We ran PBE calculations in VASP for 10 crystals of space group Pm-3m and report their Debye temperature, bulk modulus and density of states near the Fermi level in the following table.

```json
[
  {"crystal": "ScRu3C", "elastic Debye temperature (K)": 554, "bulk modulus (GPa)": 238.71, "DOS within 0.2 eV of the Fermi level (states/eV per atom)": 0.68},
  {"crystal": "Sc3PbB", "elastic Debye temperature (K)": 407, "bulk modulus (GPa)": 79.22, "DOS within 0.2 eV of the Fermi level (states/eV per atom)": 0.27},
  {"crystal": "GaCd3C", "elastic Debye temperature (K)": 163, "bulk modulus (GPa)": 59.68, "DOS within 0.2 eV of the Fermi level (states/eV per atom)": 0.37},
  {"crystal": "Ti3InN4", "elastic Debye temperature (K)": 716, "bulk modulus (GPa)": 236.95, "DOS within 0.2 eV of the Fermi level (states/eV per atom)": 0.50},
  {"crystal": "Sc3CdC", "elastic Debye temperature (K)": 404, "bulk modulus (GPa)": 92.42, "DOS within 0.2 eV of the Fermi level (states/eV per atom)": 1.30},
  {"crystal": "Sc3TlB", "elastic Debye temperature (K)": 374, "bulk modulus (GPa)": 76.70, "DOS within 0.2 eV of the Fermi level (states/eV per atom)": 0.90},
  {"crystal": "V4CN3", "elastic Debye temperature (K)": 852, "bulk modulus (GPa)": 314.33, "DOS within 0.2 eV of the Fermi level (states/eV per atom)": 0.78},
  {"crystal": "TcN", "elastic Debye temperature (K)": 658, "bulk modulus (GPa)": 327.48, "DOS within 0.2 eV of the Fermi level (states/eV per atom)": 0.66},
  {"crystal": "TaMo3C4", "elastic Debye temperature (K)": 621, "bulk modulus (GPa)": 331.96, "DOS within 0.2 eV of the Fermi level (states/eV per atom)": 0.56},
  {"crystal": "Ge", "elastic Debye temperature (K)": 245, "bulk modulus (GPa)": 68.46, "DOS within 0.2 eV of the Fermi level (states/eV per atom)": 0.48}
]
```

At the top of the range in bulk modulus sits TaMo3C4 with 331.96 GPa, and at the bottom GaCd3C with 59.68 GPa. The Debye temperature and the bulk modulus broadly follow each other in this table: where one is higher, the other is mostly higher.

An example that does not fit is Ti3InN4, whose Debye temperature (716 K) is higher than that of TaMo3C4 (621 K), although its bulk modulus (236.95 GPa) is lower than that of TaMo3C4 (331.96 GPa). For the 3 entries that contain nitrogen, the bulk modulus averages 292.92 GPa. The remaining entries average 135.31 GPa.